## Calculated maximum atomic spin moments for crystals of four elements

This table covers 9 crystals of four elements. It gives their maximum atomic spin moments, calculated with r2SCAN. The program was VASP. The crystal structures were relaxed beforehand with a different method, PBE+U. Unlike the other columns, the mean atomic mass follows from the formula.

| crystal | max. spin moment of an atom (μB) | mean atomic mass (u) |
|---|---|---|
| RbCoSn3O8 (Cm) | 0.0 | 48.35 |
| Sr4V2TlO9 (Fmm2) | 0.7 | 50.05 |
| VCrTlO5 (Pmn2_1) | 1.9 | 48.41 |
| Ca2V2CoO8 (Cmce) | 2.7 | 28.38 |
| Cr4InTlO9 (C2/m) | 2.8 | 44.74 |
| NaCrW2O8 (P2/c) | 2.9 | 47.55 |
| NaCr2Cu3F12 (Cmmm) | 2.9 | 30.31 |
| FeNi2As2O9 (P1) | 4.0 | 33.36 |
| Na2FeO2F (P-3m1) | 4.1 | 25.47 |

As a rule, the mean atomic mass is lower where the maximum atomic spin moment is larger. The rule is not strict. Not every pair fits. For NaCrW2O8 the maximum atomic spin moment is 2.9 μB and the mean atomic mass is 47.55 u. For Ca2V2CoO8 they are 2.7 μB and 28.38 u. The mean atomic mass of NaCrW2O8 is higher, although its maximum atomic spin moment is larger. The largest maximum atomic spin moment belongs to Na2FeO2F, at 4.1 μB. The smallest maximum atomic spin moment belongs to RbCoSn3O8, at 0.0 μB. The mean maximum atomic spin moment is 3.3 μB for the 3 crystals that contain sodium, and 2.0 μB for the rest.